Calculated distance to the site's neighbours and substitution energy for sulfur-doped crystals

The data cover 9 sulfur-doped crystals. For each one the table gives the distance to the site's neighbours and substitution energy. We calculated them with LDA, using GPAW 26.7.0.

| crystal | crystal structure | defect | mean distance to neighbours (Å) | substitution energy (eV) |
|---|---|---|---|---|
| ZrAsBr | – | S-doped, sheet, cell of 36 atoms | 2.53 | 0.945 |
| Si3As4 | P-43m | S-doped, cell of 28 atoms | 2.30 | -0.227 |
| GaInSbAs | P3m1 | S-doped, cell of 36 atoms | 2.58 | -0.049 |
| SiGe | P3m1 | S-doped, cell of 36 atoms | 2.41 | 0.982 |
| Al5AsP4 | R3m | S-doped, cell of 40 atoms | 2.41 | -0.438 |
| Y2C2IBr | – | S-doped, sheet, cell of 24 atoms | 2.62 | 0.933 |
| Mg2SnPCl3 | P4/mmm | S-doped, cell of 28 atoms | 2.73 | -0.502 |
| Al2AsP | P-4m2 | S-doped, cell of 32 atoms | 2.42 | -0.310 |
| Ga5BP6 | P3m1 | S-doped, cell of 36 atoms | 2.39 | 0.177 |

- The substitution energy is highest for S-doped SiGe and lowest for S-doped Mg2SnPCl3. The values are 0.982 eV and -0.502 eV.
- The substitution energy does not follow the distance to the site's neighbours in any clear way in these data.
- For the 4 crystals that contain phosphorus, the substitution energy averages -0.268 eV. For the remaining crystals it averages 0.517 eV.

All defects carry no charge. Atoms are exchanged with the pure elements when computing the energies.